Calculations with PBE, run in VASP, gave the Debye temperature and birefringence of 7 crystals of space group P4/mmm, which are listed in the table.

\begin{tabular}{lrr}
\hline
crystal & elastic Debye temperature (K) & birefringence, extraordinary less ordinary index \\
\hline
Ag2BrCl & 137 & 0.0065 \\
RbKCl2 & 185 & 0.0000 \\
RbMg2AgF6 & 401 & -0.0097 \\
HfAl2PbO6 & 564 & -0.1657 \\
HfAl2SnO6 & 614 & -0.1767 \\
HfAl2GeO6 & 645 & -0.1514 \\
SrHfAl2O6 & 669 & -0.1793 \\
\hline
\end{tabular}

Across the table, the birefringence was generally lower for crystals whose Debye temperature was higher. The tendency did not hold for HfAl2GeO6 and HfAl2PbO6. Although the Debye temperature of HfAl2GeO6 was higher (645 K, compared with 564 K), its birefringence came out higher (-0.1514, compared with -0.1657). We compared the 4 crystals that contain oxygen with the rest: their mean birefringence was -0.1683, compared with -0.0011 for the others. Along HfAl2GeO6 -0.1514, HfAl2SnO6 -0.1767, HfAl2PbO6 -0.1657, where only one element changed, going down its group, the birefringence showed no steady rise or fall. In this set, the birefringence was highest for Ag2BrCl, with 0.0065, and lowest for SrHfAl2O6, with -0.1793.